Calculations with PBE in the unnamed plane-wave code gave the volume per atom and density shown here for 15 crystals of three elements. Unlike the other quantities, the mean atomic mass requires no calculation beyond the formula.

\begin{tabular}{lrrr}
\hline
crystal & volume per atom (Å³) & density (g/cm³) & mean atomic mass (u) \\
\hline
Ta2Bi2O (P4/mmm) & 20.6 & 12.85 & 159 \\
MgHf2O2 (I4/mmm) & 16.0 & 8.57 & 83 \\
CdHg3Se4 (Amm2) & 30.4 & 7.03 & 129 \\
GaBiSe2 (P4/mmm) & 25.8 & 7.02 & 109 \\
La2AlN2 (I4/mmm) & 18.2 & 6.06 & 67 \\
HfTi2Ge3 (P4/mmm) & 23.9 & 5.70 & 82 \\
NaInCd (P-6m2) & 26.0 & 5.34 & 83 \\
As3TeF (P-6m2) & 28.4 & 4.34 & 74 \\
Zn3Cd2S5 (I-4m2) & 22.4 & 4.32 & 58 \\
BaNbI6 (Fm-3m) & 59.9 & 3.44 & 124 \\
Sc5Al11N16 (P1) & 11.8 & 3.29 & 23 \\
Al4B3P (P-3m1) & 11.9 & 2.99 & 21 \\
Mg3TiB4 (Im-3m) & 11.5 & 2.96 & 21 \\
Ca2SeI2 (P6/mmm) & 48.4 & 2.83 & 83 \\
NaAl2O3 (P6/mmm) & 20.3 & 1.71 & 21 \\
\hline
\end{tabular}

The largest volume per atom in the table belongs to BaNbI6 (59.9 Å³), the smallest volume per atom to Mg3TiB4 (11.5 Å³). The table shows a tendency for the mean atomic mass to be higher in crystals whose volume per atom is larger. Against the trend, As3TeF, although its volume per atom (28.4 Å³) is larger than that of Ta2Bi2O (20.6 Å³), has a mean atomic mass of 74 u, which is lower than the 159 u of Ta2Bi2O. Mean volume per atom: 15.6 Å³ for the 4 crystals that contain aluminium, 28.5 Å³ for the rest. Although Ta2Bi2O and NaAl2O3 are close in volume per atom, at 20.6 Å³ and 20.3 Å³, they differ clearly in mean atomic mass, at 159 u and 21 u.